The following table summarises the electron affinity and mean nearest-neighbour distance obtained so far for 11 single layers. Every value comes from a calculation with PBEsol, run in GPAW.

| crystal | electron affinity (eV) | mean nearest-neighbour distance (Å) |
|---|---|---|
| CdAsO3 | 6.2 | 1.86 |
| HfMoSnS6 | 5.5 | 2.45 |
| GeSn3TeSe4S3 | 5.5 | 2.57 |
| ZrHfSe3S | 5.3 | 2.60 |
| Zr3TeS5 | 5.2 | 2.58 |
| TiCrCl6 | 5.1 | 2.35 |
| Bi4Sb2Se9 | 5.0 | 2.82 |
| HgSbSeS2 | 4.8 | 2.41 |
| MnGeP2S6 | 4.6 | 2.16 |
| Pt3SnSe8 | 4.6 | 2.52 |
| AlB2N3 | 1.6 | 1.52 |

Of all the entries, Bi4Sb2Se9 shows the largest mean nearest-neighbour distance, namely 2.82 Å, and AlB2N3 the smallest, namely 1.52 Å. Within this set, the electron affinity does not follow the mean nearest-neighbour distance in any recognisable way.